Here are 6 crystals that contain germanium. For each one the table gives the effective hole mass, minimum direct gap, formation energy and volume per atom. These are calculated values, from r2SCAN runs in VASP.

```
crystal      structure  hole mass (mₑ)  minimum direct gap (eV)  formation energy (eV/atom)  volume per atom (Å³)
HfSi2GeO8           Pm           1.602                      2.6                      −2.774                 9.291
ZnAg2GeS4        I-42m           0.399                      1.0                      −0.462                21.415
ZrGe2S2O4           P1           1.743                      3.0                      −1.782                17.500
Ge4Sn4Te7Se         Cm           0.146                      0.5                      −0.151                30.283
Ge6Te5Se            Cm           0.212                      0.8                      −0.052                27.288
Hf3GeO8          P-4m2           1.421                      1.7                      −3.219                10.744
```

Crystals with a higher formation energy tend to have a larger volume per atom as well. The rule is not strict. HfSi2GeO8 and Hf3GeO8 break the pattern. With −2.774 eV/atom against −3.219 eV/atom, HfSi2GeO8 has the higher formation energy. Its volume per atom of 9.291 Å³ is smaller than the 10.744 Å³ of Hf3GeO8. Split the table in two. The 3 crystals that contain oxygen have a mean volume per atom of 12.512 Å³. The others have a mean of 26.329 Å³.